The table below lists 9 point defects in crystals that contain beryllium with their change in volume per atom and distance to the site's neighbours, all calculated with PET-OMat-S in UPET.

| crystal | crystal structure | defect | change in volume (%) | mean distance to neighbours (Å) |
|---|---|---|---|---|
| BeCu3O4 | P3m1 | 25% N | 2.2 | 1.89 |
| Be2B | antifluorite | Si-doped, cell of 48 atoms | 1.1 | 2.01 |
| Be2Al3GaO8 | Pm | Cd-doped, cell of 42 atoms | 3.3 | 2.13 |
| NaBeSb | P6_3/mmc | B-doped, −1.6% biaxial strain in the (0001) plane, cell of 24 atoms | 0.9 | 2.28 |
| BeSe | zinc blende | 12.5% I | 4.4 | 2.52 |
| BeCdSn2P4 | I-4 | In-doped, cell of 32 atoms | 0.0 | 2.55 |
| MgZn4BeSe6 | P3m1 | In-doped, cell of 36 atoms | 1.9 | 2.65 |
| BeAu | P2_13 | 25% In | 6.0 | 2.67 |
| Be4CdAu3 | R3 | 6.25% Zn | 1.9 | 2.86 |

The largest distance to the site's neighbours in the table belongs to Be4CdAu3 with 6.25% Zn (2.86 Å). The smallest distance to the site's neighbours belongs to BeCu3O4 with 25% N (1.89 Å). If we compare the distance to the site's neighbours with the change in volume per atom, no consistent pattern appears for these crystals.